Calculated mean nearest-neighbour distance, maximum zone-centre phonon frequency without LO shift, elastic constant C33 and elastic constant C12 for crystals of four elements

For 8 crystals of four elements, the mean nearest-neighbour distance, maximum zone-centre phonon frequency without LO shift, elastic constant C33 and elastic constant C12 were calculated with PET-OMat-S using UPET. The values are given below.

| crystal | structure | mean nearest-neighbour distance (Å) | max. phonon at Γ, no LO shift (cm⁻¹) | C33 (GPa) | C12 (GPa) |
|---|---|---|---|---|---|
| Rb2Na2PCl | R-3m | 2.9682 | 275.55 | 13.6 | 7.9 |
| Zn3HgTe3Se | R3m | 2.6608 | 184.56 | 80.0 | 27.7 |
| AlIn3BiAs3 | R3m | 2.6692 | 270.48 | 83.0 | 28.6 |
| Ba2CeWS6 | P4/mmm | 2.6786 | 396.90 | 132.0 | 34.9 |
| Mg5TeSe2S2 | R3m | 2.5423 | 374.48 | 76.4 | 35.8 |
| Mn2Al2GaSi | P4mm | 2.4884 | 351.59 | 260.0 | 106.7 |
| MnFeCo3Pd3 | R-3m | 2.6474 | 286.60 | 307.8 | 116.7 |
| NiCuSn2O6 | R3 | 2.0653 | 570.10 | 193.9 | 241.4 |

- Of all entries, NiCuSn2O6 has the highest elastic constant C12, at 241.4 GPa, while Rb2Na2PCl has the lowest elastic constant C12, at 7.9 GPa.
- Elastic constant C12 and mean nearest-neighbour distance run roughly against each other: the crystals with a higher elastic constant C12 mostly have a smaller mean nearest-neighbour distance.
- Exceptions exist, such as Ba2CeWS6 compared with Zn3HgTe3Se. The elastic constant C12 of Ba2CeWS6 (34.9 GPa) is higher than that of Zn3HgTe3Se (27.7 GPa), but its mean nearest-neighbour distance (2.6786 Å) is larger than 2.6608 Å.